**Formation energy and lattice parameter a computed for crystals with the Heusler structure**

The table lists formation energy and lattice parameter a for 11 crystals with the Heusler structure, calculated with PET-MAD-S 1.6 in UPET.

| crystal | formation energy (eV/atom) | a (Å) |
|---|---|---|
| Li2CuAs | -0.3515 | 5.97 |
| LiAl2Rh | -0.7397 | 6.00 |
| Li2CuSb | -0.2883 | 6.31 |
| InAuPd2 | -0.4506 | 6.45 |
| AuHgPd2 | -0.1891 | 6.48 |
| LiGa2Ge | 0.0362 | 6.56 |
| Li2MgSn | -0.3737 | 6.62 |
| Li2MgTl | -0.2289 | 6.69 |
| ScInAg2 | -0.3331 | 6.74 |
| LaMgHg2 | -0.5124 | 7.38 |
| RbK2Bi | -0.5239 | 8.65 |

In this set, lattice parameter a shows no clear dependence on formation energy. Of all entries, LiGa2Ge reaches the highest formation energy (0.0362 eV/atom), while LiAl2Rh has the lowest (-0.7397 eV/atom).